# Crystals of space group P-1: density, shear modulus, bulk modulus and formation energy

This table holds the density, shear modulus, bulk modulus and formation energy of 11 crystals of space group P-1. The numbers come from PET-OMat-S calculations run in UPET.

| crystal | density (g/cm³) | shear modulus (GPa) | bulk modulus (GPa) | formation energy (eV/atom) |
|---|---|---|---|---|
| V4HCl | 5.4 | 53 | 111.96 | 0.031 |
| WMo3 | 12.3 | 121 | 259.48 | −0.006 |
| Sc2Nb2AgAu | 8.2 | 33 | 102.48 | −0.134 |
| Rb3AgAu2C6N6 | 3.1 | 3 | 10.41 | −0.164 |
| Pb10TeSeS8 | 7.5 | 25 | 47.48 | −0.528 |
| MnAs4 | 6.4 | 59 | 90.35 | −0.089 |
| TaNbV2Se8 | 6.5 | 44 | 49.52 | −0.614 |
| YAl10InN12 | 4.7 | 152 | 221.57 | −1.057 |
| Pt4Se3S | 11.1 | 38 | 123.42 | −0.317 |
| ScAlBr4Cl2 | 3.6 | 21 | 24.07 | −1.593 |
| PdPt3Si4 | 10.9 | 64 | 167.55 | −0.638 |

The shear modulus is highest for YAl10InN12 (152 GPa) and lowest for Rb3AgAu2C6N6 (3 GPa). Compare the shear modulus and bulk modulus columns. Mostly, where the shear modulus is higher, the bulk modulus is higher too. Not all crystals follow it. MnAs4 has a higher shear modulus than Pt4Se3S, 59 GPa versus 38 GPa. Its bulk modulus, however, is lower: 90.35 GPa versus 123.42 GPa.